**Formation energy and net spin moment per atom of crystals that contain iron: calculated values**

For 12 crystals that contain iron I computed the formation energy and net spin moment per atom with PBE+U in VASP. The table gives the results.

| crystal | structure | formation energy (eV/atom) | net moment per atom (μB) |
|---|---|---|---|
| Gd2Al2Fe15 | R-3m | −0.079 | 0.74 |
| RbFe2Ag7O6 | C2/m | −0.631 | 0.00 |
| Fe2PtO4 | Imma | −1.307 | 0.00 |
| Mn4Fe3PtO12 | P-1 | −1.677 | 0.10 |
| Mn3FeSn2O8 | C2/m | −1.939 | 0.07 |
| V5Zn3Fe4O16 | P-4m2 | −2.064 | 1.04 |
| V4CrFe3O16 | C2 | −2.135 | 0.08 |
| Li8FeO5F | P6_3 | −2.199 | 0.00 |
| SrYFe4O7 | C2 | −2.222 | 0.00 |
| NaFe3O2F6 | P2_1/c | −2.456 | 0.00 |
| RbK2Fe3F9 | P6_3/mmc | −2.783 | 0.53 |
| Cs2LiFeF6 | P-3m1 | −2.973 | 0.50 |

For the 9 crystals that contain oxygen, the net spin moment per atom averages 0.14 μB, while the others average 0.59 μB. Knowing the net spin moment per atom of a crystal here says little about its formation energy.